# Results for crystals that contain magnesium: volume per atom and band gap

This section reports volume per atom and band gap of 9 crystals that contain magnesium, computed with LDA in SIESTA.

| crystal | structure | volume per atom (Å³) | band gap (eV) |
|---|---|---|---|
| RbMgHBr2 | Pmmm | 23.105 | 3.9 |
| MgS | NiAs type | 17.250 | 3.2 |
| MgIBr | P3m1 | 28.555 | 3.3 |
| MgCdHg3Se5 | Imm2 | 27.507 | 0.0 |
| Mg2TeS | P-6m2 | 21.415 | 0.9 |
| MgNiO2 | R-3m | 8.810 | 0.7 |
| MgCo3O4 | P4/mmm | 8.709 | 0.0 |
| Mg2Bi | P-6m2 | 25.223 | 0.0 |
| CaMg2BiN | P4/mmm | 18.460 | 0.0 |

The largest volume per atom in the table belongs to MgIBr (28.555 Å³), the smallest to MgCo3O4 (8.709 Å³). No clear dependence of the band gap on the volume per atom can be read from the table.

Band gaps from LDA are usually smaller than measured values.